The mean nearest-neighbour distance and formation energy of crystals of space group Cm that contain nitrogen

We consider here 16 crystals of space group Cm that contain nitrogen, whose mean nearest-neighbour distance and formation energy were computed with PET-OMAD-S in UPET and are listed in the table that follows. The calculations leave open whether every crystal considered here can be produced, and certain of them are known only as hypothetical structures.

```
crystal       mean nearest-neighbour distance (Å)  formation energy (eV/atom)
Ga3In3Sb5N                                   2.46                      −0.012
AlGa2InAs3N                                  2.21                      −0.266
HfNbN2                                       2.20                      −1.573
Sc3AlGaIn3N8                                 2.19                      −0.851
Al2Ga2P3N                                    2.11                      −0.454
Y2ScAlGaN5                                   2.11                      −1.305
YGa2InN4                                     2.10                      −0.453
Ga2AsN                                       2.09                      −0.283
AlIn5N6                                      2.07                      −0.225
Y2AlGa2N5                                    2.01                      −0.964
Y2AlGa3N6                                    1.97                      −0.990
ScGa4InN6                                    1.97                      −0.663
SiGe3Sn2N8                                   1.95                      −0.174
YAl3N4                                       1.93                      −1.342
AlGa5N6                                      1.93                      −0.756
Ga2B4P3N3                                    1.65                      −0.188
```

Knowing the formation energy of a crystal in this set would tell one little about its mean nearest-neighbour distance. The mean nearest-neighbour distance is largest for Ga3In3Sb5N, with 2.46 Å, and smallest for Ga2B4P3N3, with 1.65 Å.